Calculations with PBEsol in VASP 6.6.1 provided the mean nearest-neighbour distance and band gap for the 12 films that contain arsenic in the following table.

| crystal | crystal structure | film | mean nearest-neighbour distance (Å) | band gap (eV) |
|---|---|---|---|---|
| GaIn2AsN2(11-20) | P3m1 | 7.2 Å | 2.095 | 0.3 |
| Ga4InSbAs4(11-20) | R3m | 4.1 Å | 2.446 | 1.4 |
| Al2Ga2SbAsP2(010) | Cm | 8.0 Å | 2.391 | 0.9 |
| CsFe2SiAs(100) | I4mm | 7.3 Å | 2.545 | 0.0 |
| Al5AsP2N2(11-20) | R3m | 7.1 Å | 2.101 | 1.3 |
| SrPd2As2(100) | P4/nmm | 4.4 Å | 2.585 | 0.0 |
| Ga2SbAs(11-20) | R3m | 6.3 Å | 2.499 | 0.0 |
| Al5As4P(100) | I-4 | 17.8 Å | 2.419 | 0.4 |
| Ga5InAs6(10-10) | P31m | 18.2 Å | 2.452 | 0.8 |
| PtAs(11-20) | NiAs type | 5.8 Å | 2.503 | 0.0 |
| YScAs2(110) | P4/mmm | 5.6 Å | 2.731 | 0.0 |
| AlGa2As2P(010) | Imm2 | 17.8 Å | 2.386 | 0.8 |

Where the mean nearest-neighbour distance is larger, the band gap is in most cases smaller. Compared with GaIn2AsN2(11-20), Ga4InSbAs4(11-20) has the larger mean nearest-neighbour distance (2.446 Å against 2.095 Å), but its band gap, 1.4 eV, is larger than the 0.3 eV of GaIn2AsN2(11-20).